# Values of density of states near the Fermi level and Fermi velocity across crystals of space group P4/nmm

Using FLEUR at the WC level, we calculated the density of states near the Fermi level and Fermi velocity of 9 crystals of space group P4/nmm. The table summarizes the results. Prior relaxation of the structures used PBEsol. The column of mean atomic mass is derived from the formula alone.

```
crystal,DOS within 0.2 eV of the Fermi level (states/eV per atom),mean Fermi velocity (×10⁵ m/s),mean atomic mass (u)
TiCu,0.60,3.91,55.71
FeNi,0.96,2.98,57.27
FeCo,0.82,3.64,57.39
CoCu,0.89,3.37,61.24
AlAg,0.38,8.87,67.43
TiAg,0.46,3.96,77.87
CoRu,1.32,3.76,80.00
TiCd,0.61,3.58,80.14
ZrAg,0.55,5.04,99.55
```

The highest Fermi velocity belongs to AlAg (8.87 ×10⁵ m/s), the lowest to FeNi (2.98 ×10⁵ m/s). In most cases, the density of states near the Fermi level is lower where the Fermi velocity is higher. Compared with CoCu, CoRu has a higher Fermi velocity, 3.76 ×10⁵ m/s against 3.37 ×10⁵ m/s, and nevertheless a higher density of states near the Fermi level, 1.32 states/eV per atom against 0.89 states/eV per atom. The mean Fermi velocity is 5.96 ×10⁵ m/s among the 3 crystals that contain silver and 3.54 ×10⁵ m/s among the others.